In this section I turn to 14 crystals that contain gold. Their bulk modulus, shear modulus, density and minimum optical phonon frequency, as listed below, come from calculations with SevenNet-0 that I carried out in SevenNet.

```
crystal             bulk modulus (GPa)  shear modulus (GPa)  density (g/cm³)  min. optical phonon at Γ (cm⁻¹)
V5Au (Cmmm)                        189                30.84            8.762                             66.1
AlCoAu (P3m1)                      161                41.43           10.892                             84.1
In7Au4Sb (R3m)                      47                 6.01            9.395                             13.5
AuPtSn8 (C222)                      54                 8.61            8.694                             21.4
Zr6CuAu2 (C2/m)                    112                19.30            8.890                             55.1
Cu3AuSn4 (P2/m)                     81                16.43            8.787                             27.9
MgCoAu (Amm2)                       91                24.51            9.880                             72.9
K2CuAuO4 (Amm2)                     39                15.84            4.318                             70.2
Cu2AgAu (Pmm2)                     117                25.51           11.758                             56.4
AlAuPd6 (P4/mmm)                   152                31.71           11.443                             73.6
CoCuAuPt (Pmm2)                    155                35.19           14.847                             51.5
Rb2CuAuO2 (C2/m)                    20                 9.46            4.928                             42.9
Gd2AuSb4 (P-4m2)                    65                13.17            8.720                             28.4
Cu2AuPd6Sn3 (Pmmm)                 132                21.64           11.170                             27.0
```

By and large, shear modulus and density move in the same direction in this table. A counterexample: K2CuAuO4 (shear modulus 15.84 GPa, density 4.318 g/cm³) and In7Au4Sb (shear modulus 6.01 GPa, density 9.395 g/cm³). The shear modulus of K2CuAuO4 is higher, yet its density is lower.

Among the crystals that contain cobalt, of which there are 3, the density averages 11.873 g/cm³, while among the rest it averages 8.806 g/cm³. Of the crystals in the table, CoCuAuPt has the highest density, 14.847 g/cm³, and K2CuAuO4 the lowest, 4.318 g/cm³.